# Films with (0001) faces that contain indium: calculated surface energy and mean nearest-neighbour distance

The surface energy and mean nearest-neighbour distance in this table belong to 8 films with (0001) faces that contain indium and result from calculations with PET-OMat-S in UPET.

```
crystal       crystal structure    film  surface energy (J/m²)  mean nearest-neighbour distance (Å)
In(0001)                   R-3m  14.2 Å                    0.3                               3.3482
In3Cd(0001)            P6_3/mmc   5.4 Å                    0.3                               3.3146
Li5In4(0001)              P-3m1   8.8 Å                    0.5                               2.8687
LiIn2(0001)           CdI2 type  14.4 Å                    0.6                               3.0415
In2Pt3(0001)           P6_3/mmc   6.9 Å                    0.7                               2.7502
In3Ni2(0001)              P-3m1  10.6 Å                    0.9                               2.6542
GaInO3(0001)                R-3  19.1 Å                    1.0                               2.0120
In2O3(0001)                R-3c   9.8 Å                    1.0                               2.1043
```

In general, a larger mean nearest-neighbour distance goes with a lower surface energy in this table. The tendency breaks for LiIn2(0001) and Li5In4(0001). With 3.0415 Å against 2.8687 Å, the mean nearest-neighbour distance of LiIn2(0001) is larger, yet its surface energy (0.6 J/m²) is higher than that of Li5In4(0001) (0.5 J/m²).